# Crystals with the half-Heusler structure: lattice parameter a and minimum direct gap

The lattice parameter a and minimum direct gap of 6 crystals with the half-Heusler structure were computed at the vdW-DF-C09 level with SIESTA. The table below collects the results. Mean atomic masses were taken from the formulas and did not come from the calculations.

| crystal | a (Å) | mean atomic mass (u) | minimum direct gap (eV) |
|---|---|---|---|
| LiZnN | 4.88 | 29 | 0.60 |
| TiNF | 4.89 | 27 | 2.32 |
| HfNF | 5.13 | 70 | 4.11 |
| ZrNF | 5.17 | 41 | 3.70 |
| LiZnP | 5.72 | 34 | 1.64 |
| HfPtSi | 6.06 | 134 | 2.11 |

The largest lattice parameter a was found for HfPtSi, at 6.06 Å. The smallest lattice parameter a belonged to LiZnN, at 4.88 Å. Crystals with a larger lattice parameter a mostly had a higher mean atomic mass as well. Against this tendency, the mean atomic mass of LiZnP (34 u) was lower than that of HfNF (70 u), even though its lattice parameter a was larger (5.72 Å against 5.13 Å). Averaged over the 3 crystals that contain fluorine, the lattice parameter a was 5.06 Å. For the remaining crystals the mean was 5.55 Å. For TiNF 4.89 Å, ZrNF 5.17 Å, HfNF 5.13 Å, in which one element moved down its group, the lattice parameter a did not follow a single direction.